**Calculated maximum gap near the Fermi level and maximum atomic spin moment of point defects in crystals that contain bismuth**

The table below lists the maximum gap near the Fermi level and maximum atomic spin moment of 8 point defects in crystals that contain bismuth. All values were calculated with LDA in CP2K. The geometries used here come from an earlier relaxation with r2SCAN.

| crystal | crystal structure | defect | max. gap near the Fermi level (eV) | max. spin moment of an atom (μB) |
|---|---|---|---|---|
| NaBiF4 | R-3m | Cd-doped, cell of 24 atoms | 4.445 | 0.08 |
| Mg2BiAsO6 | Cmcm | 4.17% P | 1.589 | 0.72 |
| NaTi2BiO6 | R3 | Ti vacancy (6-fold site), cell of 29 atoms | 0.864 | 0.85 |
| BiSeI | Pnma | Te-doped, cell of 24 atoms | 0.806 | 0.74 |
| BiVO4 | I4_1/a | 6.25% Cl | 1.726 | 0.97 |
| MnBi2Se4 | C2/m | Pb-doped, cell of 28 atoms | 0.360 | 4.57 |
| MoBiF6 | R-3 | Bi-on-Mo antisite, cell of 32 atoms | 1.157 | 2.86 |
| Na3BiO4 | P2/c | Ge-doped, cell of 32 atoms | 1.907 | 0.49 |

A larger maximum atomic spin moment usually goes together with a smaller maximum gap near the Fermi level in this table. The tendency does not hold for BiVO4 with 6.25% Cl and Te-doped BiSeI: BiVO4 with 6.25% Cl has the larger maximum atomic spin moment, 0.97 μB against 0.74 μB, but a larger maximum gap near the Fermi level, 1.726 eV against 0.806 eV. A mean maximum gap near the Fermi level of 2.405 eV is found for the 3 crystals that contain sodium. The rest of the table gives a mean of 1.128 eV. The maximum gap near the Fermi level ranges from 0.360 eV for Pb-doped MnBi2Se4 to 4.445 eV for Cd-doped NaBiF4.